The entries in the table are the band gaps of 12 crystals with the wurtzite structure, computed with r2SCAN+D3(BJ) in GPAW. These calculations start from structures relaxed with PBE, not with the method used for the properties themselves. The column with the mean atomic mass is taken from the formula of each crystal rather than computed.

| crystal | mean atomic mass (u) | band gap (eV) |
|---|---|---|
| InN | 64.4 | 0.000 |
| InP | 72.9 | 0.923 |
| ZnO | 40.7 | 1.160 |
| AlSb | 74.4 | 1.331 |
| ZnTe | 96.5 | 1.667 |
| GaP | 50.3 | 1.690 |
| ZnSe | 72.2 | 1.753 |
| GaN | 41.9 | 2.263 |
| AlP | 29.0 | 2.316 |
| ZnS | 48.7 | 2.626 |
| SiC | 20.0 | 2.699 |
| AlN | 20.5 | 4.768 |

The band gap ranges from 0.000 eV for InN to 4.768 eV for AlN. As a rule, though not always, a crystal with a higher mean atomic mass has a smaller band gap. ZnTe and InN show that the rule can fail. The mean atomic mass is higher for ZnTe (96.5 u) than for InN (64.4 u), whereas the band gap is larger for ZnTe (1.667 eV) than for InN (0.000 eV). The series AlP 2.316 eV, GaP 1.690 eV, InP 0.923 eV replaces a single element by the next one down its group, and each step lowers the band gap.